## Calculated band gaps of crystals of space group Imm2

Below are 7 crystals of space group Imm2. The band gaps in the table come from LDA calculations run in GPAW. The crystal structures were relaxed with PBEsol beforehand, and these calculations use those geometries. Unlike the other columns, the mean atomic mass comes from the formula, not from the calculations.

| crystal | mean atomic mass (u) | band gap (eV) |
|---|---|---|
| In3SbP2 | 88.03 | 0.000 |
| NaLi2N3O6 | 14.57 | 1.984 |
| Al4BSb5 | 72.75 | 0.389 |
| Sn2Pb3Te3Se2 | 139.98 | 0.000 |
| Nb2AsP | 72.93 | 0.000 |
| AlGaInAs3 | 72.72 | 0.340 |
| Al3SbP2 | 44.11 | 0.673 |

The band gap and the mean atomic mass tend to move in opposite directions in this table. An exception to this is Al4BSb5 compared with AlGaInAs3. Its band gap is larger (0.389 eV against 0.340 eV), and still its mean atomic mass (72.75 u) is higher than that of AlGaInAs3 (72.72 u).